For 11 crystals of space group Amm2, the effective electron mass, formation energy, band gap and mean nearest-neighbour distance given below were calculated with SCAN in VASP.

```
crystal	electron mass (mₑ)	formation energy (eV/atom)	band gap (eV)	mean nearest-neighbour distance (Å)
Ba3SnO4	1.2	-2.523	1.98	2.4258
BaZr2SnO6	0.7	-3.178	3.59	2.1340
BaSrZr2O6	0.5	-3.664	3.80	2.2371
KLaHf2O6	0.6	-3.664	4.06	2.1786
KLaTi2O6	0.7	-3.450	2.32	2.0818
BaCaZr2O6	0.7	-3.610	3.90	2.1593
TaSbO5	0.5	-2.238	1.88	1.9176
KScZr2O6	1.6	-3.390	3.91	2.0928
KZr2AlO6	0.6	-3.127	3.56	1.9581
KLaZr2O6	0.7	-3.581	3.76	2.1878
MgZn3O4	0.3	-1.954	1.71	1.9389
```

The band gap broadly decreases as the formation energy increases across the table. Compared with KLaTi2O6, BaZr2SnO6 has a higher formation energy (-3.178 eV/atom against -3.450 eV/atom) but a larger band gap (3.59 eV against 2.32 eV), contrary to the trend. A further exception is KScZr2O6, which has a higher formation energy than BaSrZr2O6 (-3.390 eV/atom against -3.664 eV/atom) but a larger band gap (3.91 eV against 3.80 eV). The smallest band gap, 1.71 eV, belongs to MgZn3O4, and the largest, 4.06 eV, to KLaHf2O6.